The bulk modulus and volume per atom of 13 crystals of space group I4/mmm are given below. These values come from calculations with PBEsol in VASP. The mean atomic masses require no calculation. They are taken from the formulas.

| crystal | bulk modulus (GPa) | volume per atom (Å³) | mean atomic mass (u) |
|---|---|---|---|
| Ta2Ag3 | 164.95 | 16.81 | 137.1 |
| Sr5Pb3 | 24.80 | 35.12 | 132.5 |
| AlCu5Hg2 | 129.75 | 13.96 | 93.2 |
| Sc2AlIn5 | 69.54 | 21.18 | 86.4 |
| Al2Os | 202.46 | 13.78 | 81.4 |
| MoGe2 | 180.04 | 14.86 | 80.4 |
| CaRu2As2 | 114.98 | 17.72 | 78.4 |
| Ba2HfO4 | 121.46 | 16.49 | 73.9 |
| Ba2NbO4 | 123.63 | 15.69 | 61.7 |
| Zr2TiC3 | 238.69 | 11.90 | 44.4 |
| Mg2ZnN2 | 118.09 | 11.85 | 28.4 |
| HfTi3H8 | 150.23 | 7.36 | 27.5 |
| Li2NiH4 | 35.10 | 7.99 | 10.9 |

The volume per atom and the mean atomic mass go roughly hand in hand here. A larger volume per atom generally comes with a higher mean atomic mass. CaRu2As2 and AlCu5Hg2 run against this tendency. Although CaRu2As2 has the larger volume per atom (17.72 Å³, compared with 13.96 Å³ for AlCu5Hg2), its mean atomic mass of 78.4 u is lower than the 93.2 u of AlCu5Hg2. Take Ta2Ag3 (volume per atom 16.81 Å³) and Ba2HfO4 (volume per atom 16.49 Å³). These values are close. The mean atomic masses, 137.1 u and 73.9 u, are not.